## A look at crystals that contain platinum through their shear modulus, longitudinal speed of sound and Debye temperature

None of the numbers in this table were measured. They are the shear modulus, longitudinal speed of sound and Debye temperature of 14 crystals that contain platinum, computed with PET-OMat-S in UPET.

\begin{tabular}{lrrrr}
\hline
crystal & structure & shear modulus (GPa) & longitudinal speed of sound (km/s) & elastic Debye temperature (K) \\
\hline
LiIn2Pt & Heusler & 29.97 & 3.537 & 221.4 \\
YGaPt & P-62m & 34.13 & 3.901 & 230.1 \\
Y3ScPt4Bi4 & P-43m & 41.84 & 3.701 & 225.2 \\
PdPt & P4/mmm & 44.73 & 4.026 & 224.6 \\
MgTiPt2 & P4/mmm & 49.57 & 4.013 & 268.9 \\
Ti3PtSi4 & Pm & 53.52 & 5.821 & 399.3 \\
AlCu3Pt & R3m & 57.23 & 4.700 & 332.4 \\
Zr2PdPtSiGe & Pmm2 & 57.79 & 5.051 & 326.3 \\
AlCu3Pt4 & I4/mmm & 61.93 & 4.275 & 284.0 \\
MnFe2Ni5Pt2 & P4mm & 71.40 & 4.929 & 360.8 \\
Pt3IrSi4 & Cm & 81.23 & 4.923 & 347.1 \\
Co2Ni2PdPt3 & Amm2 & 89.69 & 4.534 & 348.9 \\
CoNiPt & P2/m & 90.41 & 4.811 & 366.8 \\
Co2PtRh & Cmmm & 103.20 & 4.081 & 384.6 \\
\hline
\end{tabular}

The shear modulus ranges from 29.97 GPa for LiIn2Pt up to 103.20 GPa for Co2PtRh. The Debye temperature and the shear modulus are broadly linked, in that crystals with a higher Debye temperature mostly show a higher shear modulus. One exception is Ti3PtSi4. Its Debye temperature of 399.3 K is higher than the 347.1 K of Pt3IrSi4, but its shear modulus, at 53.52 GPa, is lower than that of Pt3IrSi4, at 81.23 GPa.